Calculated shear modulus and density of crystals of space group Pm

For 13 crystals of space group Pm, I calculated the shear modulus and density with GFN1-xTB in tblite 0.8.0. The results are in the table below. I should add that the mean atomic mass comes from the formula, not from the calculations.

| crystal | shear modulus (GPa) | mean atomic mass (u) | density (g/cm³) |
|---|---|---|---|
| In8As5P3 | 17.6 | 87 | 5.240 |
| In8As3P5 | 21.2 | 81 | 4.974 |
| In3AsP2 | 20.4 | 80 | 4.930 |
| AlGa7Sb2As6 | 26.8 | 76 | 5.035 |
| Ga8Sb2As3P3 | 29.4 | 70 | 4.724 |
| Ga5InSbAs2P3 | 30.9 | 69 | 4.743 |
| Ga3InAs2P2 | 31.5 | 67 | 4.711 |
| Ga8As3P5 | 34.7 | 59 | 4.229 |
| AlGa2InAsP3 | 31.8 | 56 | 4.048 |
| Si5Ge2Sn | 36.0 | 51 | 3.556 |
| Al2Ga3InP6 | 36.0 | 47 | 3.462 |
| Al8As3P5 | 34.3 | 37 | 2.885 |
| Al3GaP4 | 36.5 | 34 | 2.629 |

The highest shear modulus belongs to Al3GaP4 (36.5 GPa), and the lowest shear modulus to In8As5P3 (17.6 GPa). There is a general tendency for the shear modulus to be lower where the mean atomic mass is higher. For Si5Ge2Sn and Al8As3P5 the tendency is reversed. The mean atomic mass is 51 u for Si5Ge2Sn and 37 u for Al8As3P5, while the shear modulus is 36.0 GPa and 34.3 GPa, so that the shear modulus of Si5Ge2Sn is higher despite its higher mean atomic mass. The series Al8As3P5 34.3 GPa, Ga8As3P5 34.7 GPa, In8As3P5 21.2 GPa varies a single element down its group, but the shear modulus rises at some steps and falls at others. Of the crystals in the table, 10 contain arsenic. Their mean shear modulus is 27.9 GPa, while that of the others is 36.2 GPa.